The following data cover 16 films with (111) faces. Their mean nearest-neighbour distance and surface energy were calculated with CHGNet 0.3.0, using the chgnet package.

```
crystal,crystal structure,film,mean nearest-neighbour distance (Å),surface energy (J/m²)
W(111),bcc,7.4 Å,2.63,2.986
Mo(111),bcc,4.6 Å,2.52,2.482
Fe(111),bcc,4.9 Å,2.37,1.837
Ni(111),fcc,4.0 Å,2.44,1.833
Ir(111),fcc,6.6 Å,2.69,1.674
Ru(111),fcc,19.6 Å,2.64,1.624
Ni3Pd(111),Cu3Au type,8.4 Å,2.51,1.391
Ni3Sn(111),Cu3Au type,6.4 Å,2.55,1.071
ScPt3(111),Cu3Au type,9.2 Å,2.78,0.951
Tb3Al(111),Cu3Au type,5.5 Å,3.17,0.565
Cu2O(111),Pn-3m,5.0 Å,1.83,0.508
Au(111),fcc,16.8 Å,2.91,0.356
YSn3(111),Cu3Au type,5.4 Å,3.19,0.341
MgTe2(111),Pa-3,4.1 Å,2.75,0.322
K2S(111),antifluorite,12.9 Å,3.24,0.099
Cs2PtI6(111),Fm-3m,13.0 Å,3.02,0.021
```

The values of surface energy span the interval between Cs2PtI6(111), with 0.021 J/m², and W(111), with 2.986 J/m². On the whole, a larger mean nearest-neighbour distance goes with a lower surface energy. W(111) is an exception: its mean nearest-neighbour distance is larger than that of Cu2O(111) (2.63 Å against 1.83 Å), yet its surface energy is higher (2.986 J/m² against 0.508 J/m²). Compare W(111) and Ru(111): the mean nearest-neighbour distance differs little (2.63 Å against 2.64 Å), while the surface energy differs markedly (2.986 J/m² against 1.624 J/m²).